## Density, effective hole mass and lattice parameter a of crystals with the cubic perovskite structure

For 8 crystals with the cubic perovskite structure, we calculated the density, effective hole mass and lattice parameter a with MS2, using GPAW. The results are collected in the table below.

```
crystal  density (g/cm³)  hole mass (mₑ)  a (Å)
NaPbI3              4.17            0.11  6.243
RbPbI3              4.53            0.12  6.271
CsPbI3              4.81            0.12  6.289
TlPbI3              5.42            0.11  6.236
PbZrO3              8.07            0.45  4.145
HfSnO3              8.24            0.37  4.114
PbTiO3              8.27            0.41  3.933
HfPbO3             10.26            0.46  4.125
```

A larger effective hole mass is mostly accompanied by a higher density in this set, though not in every case. Compared with TlPbI3, RbPbI3 has a larger effective hole mass (0.12 mₑ versus 0.11 mₑ) but a density that is lower (4.53 g/cm³ versus 5.42 g/cm³), contrary to the general tendency. A mean effective hole mass of 0.42 mₑ is found for the 4 crystals that contain oxygen, compared with 0.11 mₑ for the rest.